**Maximum zone-centre phonon frequency without LO shift, mean nearest-neighbour distance and transverse speed of sound for a set of crystals that contain indium**

Set out below are the maximum zone-centre phonon frequency without LO shift, mean nearest-neighbour distance and transverse speed of sound of 9 crystals that contain indium. Every value was calculated with VASP, using PBEsol.

```
crystal,structure,"max. phonon at Γ, no LO shift (cm⁻¹)",mean nearest-neighbour distance (Å),transverse speed of sound (km/s)
GaIn3As4,P-4m2,240,2.577,2.3
LiInSe2,R-3m,270,2.758,2.3
LiIn2AgTe4,I-4,326,2.745,1.5
Ga5InAs6,P31m,268,2.463,2.7
Ga2InP3,P3m1,369,2.380,3.1
Sc3Al3InN7,I4mm,831,2.046,5.6
Y2AlInN4,P3m1,743,2.084,2.8
Be2InCuS4,I-42m,549,2.191,3.2
In2Se2S,Cm,287,2.536,1.6
```

On the whole, crystals with a higher transverse speed of sound have a smaller mean nearest-neighbour distance, though the tendency is not without exceptions. Compare LiInSe2 with In2Se2S: the transverse speed of sound is higher for LiInSe2 (2.3 km/s, against 1.6 km/s), whereas the mean nearest-neighbour distance is larger (2.758 Å, against 2.536 Å). No crystal in the table exceeds Sc3Al3InN7 in transverse speed of sound (5.6 km/s), and none falls below LiIn2AgTe4 (1.5 km/s).